Density and net spin moment per atom for a set of crystals of space group P4/mmm

For each of 15 crystals of space group P4/mmm the table gives density and net spin moment per atom from PBEsol calculations run in VASP 6.6.1.

```json
[
  {"crystal": "MnGeS2", "density (g/cm³)": 4.60, "net moment per atom (μB)": 0.000},
  {"crystal": "K3VBi2O9", "density (g/cm³)": 5.92, "net moment per atom (μB)": 0.028},
  {"crystal": "Al6CoAg4Pt", "density (g/cm³)": 7.88, "net moment per atom (μB)": 0.041},
  {"crystal": "Al3CoNi2", "density (g/cm³)": 6.15, "net moment per atom (μB)": 0.053},
  {"crystal": "TiAl2Co3", "density (g/cm³)": 6.56, "net moment per atom (μB)": 0.065},
  {"crystal": "ZnCuO2", "density (g/cm³)": 7.08, "net moment per atom (μB)": 0.079},
  {"crystal": "Co6GeSnC2", "density (g/cm³)": 9.01, "net moment per atom (μB)": 0.169},
  {"crystal": "Ca2RuPbO6", "density (g/cm³)": 6.02, "net moment per atom (μB)": 0.229},
  {"crystal": "AlNi6Cu", "density (g/cm³)": 8.55, "net moment per atom (μB)": 0.259},
  {"crystal": "CaCoO2", "density (g/cm³)": 4.88, "net moment per atom (μB)": 0.433},
  {"crystal": "FeRuBi2O6", "density (g/cm³)": 9.41, "net moment per atom (μB)": 0.543},
  {"crystal": "MnNi3", "density (g/cm³)": 8.87, "net moment per atom (μB)": 0.745},
  {"crystal": "GaCo4Ni3", "density (g/cm³)": 9.33, "net moment per atom (μB)": 0.942},
  {"crystal": "BaMnAu2", "density (g/cm³)": 11.08, "net moment per atom (μB)": 1.050},
  {"crystal": "Er2ZnSi", "density (g/cm³)": 8.56, "net moment per atom (μB)": 1.256}
]
```

Crystals with a higher density tend to have a larger net spin moment per atom. An exception: Al6CoAg4Pt has a higher density than CaCoO2 (7.88 g/cm³ against 4.88 g/cm³), yet its net spin moment per atom is smaller (0.041 μB against 0.433 μB). Of all entries, Er2ZnSi reaches the largest net spin moment per atom, 1.256 μB, while MnGeS2 has the smallest net spin moment per atom, 0.000 μB. With almost equal densities, 8.55 g/cm³ for AlNi6Cu and 8.56 g/cm³ for Er2ZnSi, the two crystals still differ clearly in net spin moment per atom: 0.259 μB against 1.256 μB. Crystals that contain aluminium (4 in the table) average 0.105 μB in net spin moment per atom, while the others average 0.498 μB.